# Sheets that contain platinum compared by mean nearest-neighbour distance, effective electron mass, effective hole mass and layer spacing

Listed are 6 sheets that contain platinum together with their mean nearest-neighbour distance, effective electron mass, effective hole mass and layer spacing. The values were calculated in GPAW with PBE+D3(BJ).

```
crystal       form  mean nearest-neighbour distance (Å)  electron mass (mₑ)  hole mass (mₑ)  layer spacing (Å)
PtS2      4 layers                                 2.39                 0.4             9.2             4.7193
HfPt2S6   2 layers                                 2.42                 1.0             1.0             5.7782
PtSnSeS3  2 layers                                 2.45                 0.7             0.8             5.4018
PtSnS4    3 layers                                 2.43                 0.6             0.9             5.3375
PtO2      4 layers                                 2.04                 0.9             1.8             4.1994
HfPtSe3S  4 layers                                 2.52                 0.4             0.4             5.9068
```

In general, a larger mean nearest-neighbour distance goes together with a smaller effective hole mass in this set, although the relation is not strict. PtS2 and PtO2 illustrate that the relation is not strict: PtS2 has the larger mean nearest-neighbour distance of the two (2.39 Å against 2.04 Å), yet the larger effective hole mass (9.2 mₑ against 1.8 mₑ). The largest effective hole mass in the table belongs to PtS2 (9.2 mₑ), the smallest to HfPtSe3S (0.4 mₑ).